### A table of minimum direct gaps for crystals that contain silicon

For 13 crystals that contain silicon we list here the minimum direct gaps, which were obtained from calculations with HSE06@PBE, carried out in GPAW. The crystal structures used here had been relaxed beforehand with r2SCAN. The mean atomic mass in the table is not a result of the calculations but follows directly from the chemical formula.

| crystal | mean atomic mass (u) | minimum direct gap (eV) |
|---|---|---|
| Si5Ge6Sn (Pm) | 57.91 | 0.9 |
| SiC (zinc blende) | 20.05 | 5.8 |
| Zr3SiGe2N8 (Pm) | 39.93 | 3.3 |
| SiO2 (Ama2) | 20.03 | 7.6 |
| HfSi3O8 (C2/m) | 32.56 | 5.5 |
| SiGeO4 (P2/c) | 27.45 | 5.3 |
| Si2GeSn3N8 (Pm) | 42.64 | 2.6 |
| Mg3CdSi2Ge2N8 (P1) | 31.18 | 4.1 |
| SnSiO4 (Cc) | 35.13 | 5.1 |
| ZrSi2N4 (P2_1/m) | 29.06 | 3.3 |
| HfSi3PbO9 (P-6c2) | 43.85 | 5.2 |
| Si11Ge (Cm) | 31.80 | 1.2 |
| Cd4SiSnO8 (P2/m) | 51.74 | 2.3 |

The largest minimum direct gap in the table belongs to SiO2 and the smallest to Si5Ge6Sn, the two values being 7.6 eV and 0.9 eV. Comparing the mean atomic mass with the minimum direct gap, one finds that a higher mean atomic mass goes with a smaller minimum direct gap in most of the table. The tendency does not hold everywhere. Compared with Si11Ge, HfSi3PbO9 has the higher mean atomic mass (43.85 u against 31.80 u) but a minimum direct gap that is larger, 5.2 eV against 1.2 eV. Averaged over the 6 crystals that contain oxygen, the minimum direct gap comes to 5.2 eV, compared with 3.0 eV for the remainder. Mg3CdSi2Ge2N8, with a mean atomic mass of 31.18 u, and Si11Ge, with 31.80 u, are hardly to be told apart by this measure, but their minimum direct gaps, 4.1 eV and 1.2 eV, are clearly different.